Using G0W0@PBE in VASP, I worked out the minimum direct gaps for 11 crystals that contain aluminium, and these calculated values make up the table below. The crystal structures had already been relaxed with LDA before these calculations were done. The column for mean atomic mass follows from the formula alone and did not need any calculation.

| crystal | structure | mean atomic mass (u) | minimum direct gap (eV) |
|---|---|---|---|
| Sc2Al3GaN6 | P3m1 | 27.1 | 3.26 |
| Al2SbAs | R3m | 62.7 | 1.38 |
| Al2AsP | Pmn2_1 | 40.0 | 2.04 |
| LaYAl2O6 | R32 | 37.8 | 6.89 |
| GaAl3N4 | P3m1 | 25.8 | 5.02 |
| Sc2AlInO6 | R3 | 32.8 | 5.45 |
| AlBN2 | P3m1 | 16.5 | 6.93 |
| Al2AsP | R3m | 40.0 | 2.95 |
| AlGa2As3 | P3m1 | 65.2 | 1.76 |
| AlN | zinc blende | 20.5 | 5.94 |
| ScAlO3 | R-3 | 24.0 | 7.28 |

There is a general tendency for the mean atomic mass to be lower where the minimum direct gap is larger. LaYAl2O6 and GaAl3N4 are a case where the tendency fails, since LaYAl2O6 has the larger minimum direct gap (6.89 eV compared with 5.02 eV) but a mean atomic mass that is higher (37.8 u compared with 25.8 u). Averaged over the 4 crystals that contain arsenic, the minimum direct gap is 2.03 eV, compared with 5.82 eV for the rest. With nearly equal minimum direct gap, 6.89 eV for LaYAl2O6 and 6.93 eV for AlBN2, the two crystals still have a clearly different mean atomic mass, 37.8 u and 16.5 u.